## Notes on crystals that contain silicon: reflectance at 589 nm, band gap and volume per atom

The table lists 9 crystals that contain silicon with their reflectance at 589 nm, band gap and volume per atom. All values were calculated with r2SCAN+D3(BJ) in VASP 6.6.1.

```
crystal,structure,reflectance at 589 nm (%),band gap (eV),volume per atom (Å³)
SiO2,CdI2 type,6.67,7.2,9.3
SiS2,CdI2 type,22.74,1.7,18.0
SiSe2,CdI2 type,30.47,0.7,21.5
SiSbS3,R-3,35.54,1.1,23.2
Si2Sb2TeS5,P1,38.38,1.1,25.0
SiTe2,CdI2 type,39.58,0.0,27.8
Si2Sb2Te3S3,P1,43.89,0.9,28.2
SiSbTe2S,P1,44.71,0.9,29.6
SiSbTe3,R-3,46.95,0.7,32.3
```

Of all entries, SiSbTe3 has the highest reflectance at 589 nm (46.95 %). At the other end stands SiO2, with 6.67 %. Every crystal holds the same place in the order by reflectance at 589 nm as in the order by volume per atom.